# A table of density and band gap for crystals with the zinc-blende structure

For 14 crystals with the zinc-blende structure, the density and band gap were calculated with PBE+rVV10L using VASP, and the results are given below.

\begin{tabular}{lrr}
\hline
crystal & density (g/cm³) & band gap (eV) \\
\hline
GaAs & 5.127 & 0.2 \\
GaN & 5.964 & 1.6 \\
GaP & 4.056 & 1.6 \\
SiC & 3.183 & 1.3 \\
AlAs & 3.624 & 1.4 \\
NbN & 6.496 & 0.0 \\
GaSb & 5.383 & 0.0 \\
BN & 3.473 & 4.4 \\
TaC & 11.417 & 0.0 \\
InSb & 5.482 & 0.0 \\
InAs & 5.400 & 0.0 \\
AlP & 2.323 & 1.6 \\
SiGe & 3.810 & 0.5 \\
MoN & 7.329 & 0.0 \\
\hline
\end{tabular}

The density of TaC, 11.417 g/cm³, is the highest value in the table, and that of AlP, 2.323 g/cm³, is the lowest. The band gap and the density tend to move in opposite directions: a larger band gap usually goes with a lower density. An exception is GaN, whose band gap of 1.6 eV is larger than that of GaAs (0.2 eV), while its density, 5.964 g/cm³, is higher than that of GaAs, 5.127 g/cm³. The tendency also fails for GaP and SiC. Although GaP has the larger band gap, 1.6 eV against 1.3 eV for SiC, its density of 4.056 g/cm³ is higher than that of SiC, which is 3.183 g/cm³. The series GaN 5.964 g/cm³, GaP 4.056 g/cm³, GaAs 5.127 g/cm³, GaSb 5.383 g/cm³ differs in only one element, taken further down the same group each time, but the density does not follow a single direction.